Distance to the site's neighbours, maximum gap near the Fermi level and change in volume per atom of silicon-doped crystals, a worked exercise

We begin with a table of 16 silicon-doped crystals, giving the distance to the site's neighbours, maximum gap near the Fermi level and change in volume per atom of each as calculated with r2SCAN in the unnamed program.

\begin{tabular}{lrrrrr}
\hline
crystal & crystal structure & defect & mean distance to neighbours (Å) & max. gap near the Fermi level (eV) & change in volume (\%) \\
\hline
ZnGeN2 & Pna2\_1 & Si-doped, cell of 32 atoms & 2.255 & 0.7 & 4.576 \\
LiC2O2 & C2/m & Si-doped, cell of 50 atoms & 1.554 & 1.9 & 1.624 \\
CaC2 & C2/m & Si-doped, cell of 72 atoms & 1.674 & 1.4 & 1.124 \\
MgAlInSe4 & I-4 & Si-doped, cell of 56 atoms & 2.292 & 2.2 & 0.832 \\
AlInAsP & Pmm2 & Si-doped, cell of 32 atoms & 2.499 & 1.4 & 0.679 \\
CdSe & wurtzite & Si-doped, cell of 36 atoms & 2.606 & 0.4 & 0.004 \\
AlGa2N3 & P6\_3mc & Si-doped, cell of 48 atoms & 1.783 & 2.8 & -0.038 \\
Al2Ga2AsP3 & Cm & Si-doped, cell of 32 atoms & 2.395 & 1.4 & -0.039 \\
AlGa4InAs6 & Cm & Si-doped, cell of 36 atoms & 2.430 & 0.9 & -0.080 \\
GaInN2 & Cm & Si-doped, cell of 36 atoms & 1.803 & 0.8 & -0.476 \\
MgGeP2 & Pna2\_1 & Si-doped, cell of 32 atoms & 2.259 & 1.7 & -0.680 \\
Cu2HgGeS4 & Pmn2\_1 & Si-doped, cell of 32 atoms & 2.153 & 0.5 & -0.852 \\
Ga4In2As3P3 & P1 & Si-doped, cell of 36 atoms & 2.369 & 0.8 & -0.945 \\
In2Ge2O7 & Fd-3m & Si-doped, cell of 44 atoms & 1.798 & 2.1 & -1.161 \\
GaIn3O6 & R3 & Si-doped, cell of 40 atoms & 1.857 & 1.9 & -1.419 \\
BeSnAs2 & I-42d & Si-doped, cell of 32 atoms & 2.409 & 1.0 & -1.878 \\
\hline
\end{tabular}

The largest change in volume per atom in the table belongs to Si-doped ZnGeN2, at 4.576 %, and the smallest to Si-doped BeSnAs2, at −1.878 %. Knowing the distance to the site's neighbours of a crystal in this table tells us little about its change in volume per atom. Of the crystals listed, 3 contain nitrogen. Their mean change in volume per atom is 1.354 %, against −0.215 % for the others. Compare Si-doped ZnGeN2 and Si-doped MgGeP2. Their distances to the site's neighbours are nearly equal (2.255 Å and 2.259 Å), whereas the change in volume per atom is 4.576 % for the one and −0.680 % for the other.